The values in the table were not taken from experiment but calculated with PET-OMat-S in UPET 0.3.1: they gave the maximum shift of a host atom and defect formation energy of 11 point defects in crystals that contain phosphorus.

```
crystal	crystal structure	defect	max. shift of a host atom (Å)	defect formation energy (eV)
Al3GaAs3P	R3m	Al-on-As antisite (next to 3 Al and 1 Ga), cell of 32 atoms	0.1	3.04
Ni2AsP	C2/m	As-on-P antisite, cell of 32 atoms	0.2	0.33
Ga2PN	P3m1	P vacancy (site 1 of 2), cell of 31 atoms	0.4	1.55
Ta2WMoP4	Cm	Mo-on-Ta antisite (site 1 of 2), cell of 24 atoms	0.0	0.52
Ga3InP4	R3m	H interstitial, cell of 33 atoms	0.5	1.14
GaP	C2/m	P interstitial, −1% biaxial strain in the (11-20) plane, cell of 37 atoms	1.4	3.50
Ga5InP6	Pmm2	Ga vacancy (site 2 of 3), cell of 23 atoms	0.1	4.24
Al3In3As2P4	Cm	Al-on-In antisite (next to 4 P), cell of 36 atoms	0.2	-0.76
Rh2P	antifluorite	P-on-Rh antisite, cell of 24 atoms	0.1	4.73
Al7GaP2N6	Cm	Al interstitial, cell of 33 atoms	0.8	2.39
Ga4In2Sb5P	Pm	P-on-Ga antisite (site 4 of 4), cell of 24 atoms	0.1	1.58
```

Knowing the defect formation energy of a crystal in this set did not tell us much about its maximum shift of a host atom.

All defects were taken as neutral. Their energies referred to atoms exchanged with the pure elements.